The table below lists the density of states near the Fermi level and defect formation energy of 19 point defects in crystals that contain molybdenum, calculated at the PBEsol level with GPAW 26.7.0.

```
crystal     crystal structure                                                                    defect  DOS within 0.4 eV of the Fermi level (states/eV per atom)  defect formation energy (eV)
MgAlMo4                  C2/m                                       Mo-on-Mg antisite, cell of 36 atoms                                                      0.765                         -0.68
MoB                      Cmcm                                          O interstitial, cell of 29 atoms                                                      0.413                          2.99
AlPtMo6                  Pm-3                                              Mo vacancy, cell of 31 atoms                                                      0.767                          3.21
VMo3N4                  P-3m1                                        Mo-on-V antisite, cell of 32 atoms                                                      0.412                          1.37
WMoSiC                   P3m1                                          C interstitial, cell of 37 atoms                                                      0.400                          1.58
AlMoB                    Cmcm                                              Mo vacancy, cell of 29 atoms                                                      0.311                          2.88
Pt2MoSi3               Pmc2_1                                         Si interstitial, cell of 25 atoms                                                      0.351                          3.40
Al12Mo                   Im-3                                       Mo-on-Al antisite, cell of 26 atoms                                                      0.399                          2.14
PtIrMo6                  Pm-3                                              Mo vacancy, cell of 31 atoms                                                      1.040                          2.44
MoSi4C5                  P3m1                                 C vacancy (site 3 of 5), cell of 39 atoms                                                      0.254                          2.87
Zr2HfMoB8                Pmmm                         Mo-on-Zr antisite (site 1 of 2), cell of 24 atoms                                                      0.324                          2.34
MoAsP                      Cm                         Mo-on-As antisite (6-fold site), cell of 36 atoms                                                      0.436                          2.03
TaNbMoP3                 P3m1  P interstitial, +1% biaxial strain in the (0001) plane, cell of 25 atoms                                                      0.447                          3.84
TaCo6Mo                 P-6m2                                Co vacancy (site 2 of 2), cell of 23 atoms                                                      1.004                          2.21
Al5CuMo2               P4/mmm                                          B interstitial, cell of 33 atoms                                                      0.215                          0.79
WMoN2                P6_3/mmc                                               N vacancy, cell of 31 atoms                                                      0.400                          1.33
Ti2Al12WMo             I4/mmm                                       Mo-on-Ti antisite, cell of 32 atoms                                                      0.338                          0.45
Al2Mo3C                P4_132                                              Mo vacancy, cell of 23 atoms                                                      0.555                          2.03
W7Mo                    P-4m2                                              Mo vacancy, cell of 31 atoms                                                      0.533                          3.85
```

In this table there is no clear relationship between density of states near the Fermi level and defect formation energy. At the top of the range for defect formation energy is the Mo vacancy in W7Mo, with 3.85 eV. At the bottom is the Mo-on-Mg antisite in MgAlMo4, with -0.68 eV. Although the density of states near the Fermi level of the Mo-on-Mg antisite in MgAlMo4 (0.765 states/eV per atom) is close to that of the Mo vacancy in AlPtMo6 (0.767 states/eV per atom), their defect formation energies differ markedly: -0.68 eV against 3.21 eV.

The defects carry no charge, and the energies quoted assume atoms are exchanged with the pure elements.